The table lists the elastic constant C12, mean nearest-neighbour distance, band gap and density of 7 crystals with the zinc-blende structure, calculated with optB88-vdW in VASP.

| crystal | C12 (GPa) | mean nearest-neighbour distance (Å) | band gap (eV) | density (g/cm³) |
|---|---|---|---|---|
| InSb | 29.53 | 2.86 | 0.0 | 5.426 |
| TaC | 175.26 | 2.09 | 0.0 | 11.339 |
| GeSn | 32.67 | 2.70 | 0.0 | 5.260 |
| InP | 46.84 | 2.58 | 0.3 | 4.589 |
| GaSb | 32.22 | 2.69 | 0.0 | 5.327 |
| HfC | 154.39 | 2.18 | 0.3 | 9.906 |
| SiGe | 45.55 | 2.42 | 0.7 | 3.825 |

The highest elastic constant C12 belongs to TaC, at 175.26 GPa, and the lowest elastic constant C12 to InSb, at 29.53 GPa. Crystals with a larger mean nearest-neighbour distance mostly have a lower elastic constant C12. The tendency does not hold for GeSn against GaSb. With a mean nearest-neighbour distance of 2.70 Å against 2.69 Å, GeSn still has an elastic constant C12 of 32.67 GPa, which is higher than the 32.22 GPa of GaSb.